**Mean nearest-neighbour distance, minimum direct gap and density across crystals that contain calcium, calculated values**

Below are the mean nearest-neighbour distance, minimum direct gap and density for 9 crystals that contain calcium. All values come from TM calculations that I ran in VASP.

| crystal | structure | mean nearest-neighbour distance (Å) | minimum direct gap (eV) | density (g/cm³) |
|---|---|---|---|---|
| CaPbO3 | R-3 | 2.196 | 1.785 | 6.71 |
| CaSnO3 | R-3 | 2.113 | 3.350 | 5.08 |
| CaGeO3 | R-3 | 1.975 | 4.303 | 4.55 |
| Ca2ZrTiO6 | P4/mmm | 2.121 | 2.146 | 4.07 |
| CaSiAs2 | I-42d | 2.490 | 1.097 | 3.90 |
| Ca3Sb2 | P-3m1 | 3.165 | 1.056 | 3.75 |
| CaTiO3 | R-3 | 1.980 | 3.737 | 3.69 |
| CaO | rock salt | 2.406 | 3.984 | 3.34 |
| CaMg3Se4 | Cm | 2.583 | 2.696 | 3.19 |

In general, a larger minimum direct gap goes with a smaller mean nearest-neighbour distance in this set, with some exceptions. One exception is CaO: its minimum direct gap is larger than that of CaSnO3 (3.984 eV against 3.350 eV), yet its mean nearest-neighbour distance is larger (2.406 Å against 2.113 Å).

A further counterexample is CaMg3Se4 compared with CaPbO3. The minimum direct gap of CaMg3Se4 is larger (2.696 eV vs. 1.785 eV), while its mean nearest-neighbour distance of 2.583 Å is larger than the 2.196 Å I computed for CaPbO3. The 6 crystals that contain oxygen have a mean minimum direct gap of 3.217 eV. For the others the mean is 1.616 eV.